### Calculated mean nearest-neighbour distance, minimum optical phonon frequency and maximum zone-centre phonon frequency without LO shift of crystals of space group P4mm

We calculated the mean nearest-neighbour distance, minimum optical phonon frequency and maximum zone-centre phonon frequency without LO shift of 17 crystals of space group P4mm with PET-OMat-S, using UPET, and the results are listed below. We list the mean atomic mass for reference. It is obtained from the formula alone.

| crystal | mean atomic mass (u) | mean nearest-neighbour distance (Å) | min. optical phonon at Γ (cm⁻¹) | max. phonon at Γ, no LO shift (cm⁻¹) |
|---|---|---|---|---|
| NaSr2SiI | 71 | 3.067 | 41 | 252.2 |
| Ta3Nb4Ru7 | 116 | 2.715 | 28 | 212.6 |
| IrRuGePb | 143 | 2.705 | 30 | 214.6 |
| Nb2CuRu | 88 | 2.684 | 135 | 232.0 |
| CuPtMo2 | 113 | 2.648 | −45 | 242.2 |
| Co3Pd3Sb2 | 92 | 2.646 | 74 | 222.7 |
| Mn3Ni3Sn2 | 72 | 2.644 | 107 | 261.6 |
| Fe2Cu2SbAs | 73 | 2.557 | 86 | 246.6 |
| NbAlCoNi | 59 | 2.514 | 153 | 329.9 |
| Fe4CoNi2Pt | 74 | 2.487 | 82 | 247.2 |
| Fe4CoNi3 | 57 | 2.471 | 60 | 302.1 |
| MnFe2Ni | 56 | 2.442 | 153 | 267.3 |
| HfCrW2N2 | 104 | 2.138 | 107 | 634.8 |
| IrBiO3 | 90 | 2.121 | −257 | 586.8 |
| NbCr2MoN2 | 53 | 2.052 | 129 | 571.2 |
| PbTiO3 | 61 | 1.995 | 94 | 753.8 |
| YbTiWO6 | 56 | 1.994 | −88 | 807.9 |

Among these crystals, YbTiWO6 has the highest maximum zone-centre phonon frequency without LO shift (807.9 cm⁻¹) and Ta3Nb4Ru7 the lowest (212.6 cm⁻¹). Crystals with a higher maximum zone-centre phonon frequency without LO shift tend to have a smaller mean nearest-neighbour distance, though not in every case. Not every pair follows this. For NaSr2SiI the maximum zone-centre phonon frequency without LO shift is 252.2 cm⁻¹ and the mean nearest-neighbour distance is 3.067 Å. For Co3Pd3Sb2 they are 222.7 cm⁻¹ and 2.646 Å. So the higher maximum zone-centre phonon frequency without LO shift here comes with the larger mean nearest-neighbour distance. Negative values in this phonon table are the usual way of writing imaginary frequencies. If you see one, the structure is not stable as it stands.